On the elastic constant C12, shear modulus and maximum zone-centre phonon frequency without LO shift of crystals of space group P3m1

Calculations with PET-OMat-S in UPET 0.3.1 yield the elastic constant C12, shear modulus and maximum zone-centre phonon frequency without LO shift of 16 crystals of space group P3m1, which the table collects.

| crystal | C12 (GPa) | shear modulus (GPa) | max. phonon at Γ, no LO shift (cm⁻¹) |
|---|---|---|---|
| Ti4WCN4 | 135.8 | 150.35 | 650 |
| V3WSi2C2 | 119.1 | 118.23 | 646 |
| Hf2VCN2 | 148.1 | 158.34 | 640 |
| TiCrMoN3 | 155.3 | 89.99 | 563 |
| YInN2 | 88.3 | 37.72 | 520 |
| InSbAsN | 69.3 | 11.48 | 415 |
| AlCoIr2 | 146.6 | 128.16 | 369 |
| Mn2Fe3Co | 93.8 | 116.40 | 281 |
| MnCoNi | 48.5 | 104.18 | 277 |
| CoNiMo | 200.0 | 51.56 | 250 |
| Ga2InBiAs2 | 26.9 | 17.42 | 225 |
| NiAg2Sn | 68.5 | 14.35 | 222 |
| CuAgRh | 112.8 | 53.95 | 219 |
| InCoAgPd | 87.0 | 28.67 | 216 |
| Ga3InSb4 | 28.2 | 22.93 | 202 |
| InAuPd2 | 96.4 | 24.39 | 195 |

On the whole, a higher elastic constant C12 goes with a higher shear modulus. InAuPd2 and MnCoNi depart from this pattern. The elastic constant C12 is higher for InAuPd2 (96.4 GPa) than for MnCoNi (48.5 GPa), yet the shear modulus of InAuPd2, at 24.39 GPa, is lower than the 104.18 GPa found for MnCoNi.